**The energy above the bulk, band gap and layer spacing of sheets that contain tellurium**

I used GPAW with r2SCAN+D3(BJ) to calculate the energy above the bulk, band gap and layer spacing for 16 sheets that contain tellurium. The table gives the values I obtained.

```
crystal          form  energy above the bulk (J/m²)  band gap (eV)  layer spacing (Å)
Bi2Te3       2 layers                          0.32          0.879            10.4945
InSbTe2Se    2 layers                          0.35          0.220            10.0052
Bi2TeSe2     2 layers                          0.32          1.083             9.9585
GaInTe2      2 layers                          0.24          1.187             8.7671
AlGaTe2      2 layers                          0.24          1.708             8.6170
CdPbTe2      2 layers                          0.27          1.040             8.5867
GaInTeSe     2 layers                          0.27          1.489             8.4754
Ga2TeSe      3 layers                          0.27          1.014             8.2803
CdSnTeSe     2 layers                          0.32          0.000             8.1998
Ga4TeSeS2    2 layers                          0.27          1.481             8.0609
Al2GaTe3     2 layers                          0.24          1.892             7.6976
BiTeI        3 layers                          0.27          0.995             7.0623
BiTeCl       2 layers                          0.30          1.251             6.3748
Hf2TeSeS2    2 layers                          0.33          0.311             6.3082
Sn4TeSe4S3   2 layers                          0.30          0.911             6.2893
HfPt3Te4Se4  2 layers                          0.47          0.165             5.9353
```

In general I found that a larger band gap goes together with a lower energy above the bulk, but not in every case. I noticed at least one case that does not fit. With 1.251 eV, the band gap of BiTeCl is larger than the 1.014 eV of Ga2TeSe, but the energy above the bulk of BiTeCl is higher, at 0.30 J/m² against 0.27 J/m². The comparison of Bi2TeSe2 with BiTeI breaks the tendency too: Bi2TeSe2 has a larger band gap, 1.083 eV rather than 0.995 eV, but an energy above the bulk that is higher, 0.32 J/m² rather than 0.27 J/m². Of all the crystals in the table, Al2GaTe3 has the largest band gap (1.892 eV) and CdSnTeSe the smallest (0.000 eV). If I only take the 6 crystals that contain gallium, the mean band gap is 1.462 eV. The other crystals give a mean of 0.685 eV.